Calculated mean nearest-neighbour distance and effective hole mass are given below for 14 sheets that contain oxygen. All values were obtained with PBEsol using Quantum ESPRESSO.

| crystal | mean nearest-neighbour distance (Å) | hole mass (mₑ) |
|---|---|---|
| AlGaO3 | 1.82 | 4.9 |
| ZnSn3O4 | 2.08 | 4.6 |
| CdSn3O4 | 2.20 | 3.8 |
| Rb2O | 2.72 | 3.1 |
| PtO2 | 2.02 | 2.8 |
| PdSeO3 | 1.78 | 2.2 |
| Na2O | 2.28 | 1.1 |
| WMoO4 | 2.02 | 0.7 |
| CrClO | 2.08 | 0.6 |
| CrBrO | 2.13 | 0.5 |
| ScBCO | 1.82 | 0.4 |
| GaBCO | 1.75 | 0.4 |
| InBCO | 1.88 | 0.4 |
| Tl2O | 2.52 | 0.2 |

Within this set, the mean nearest-neighbour distance and the effective hole mass vary largely independently of each other. In terms of effective hole mass, AlGaO3 comes top with 4.9 mₑ and Tl2O bottom with 0.2 mₑ. Among the 3 crystals that contain boron, the effective hole mass averages 0.4 mₑ. Among the remaining crystals it averages 2.2 mₑ.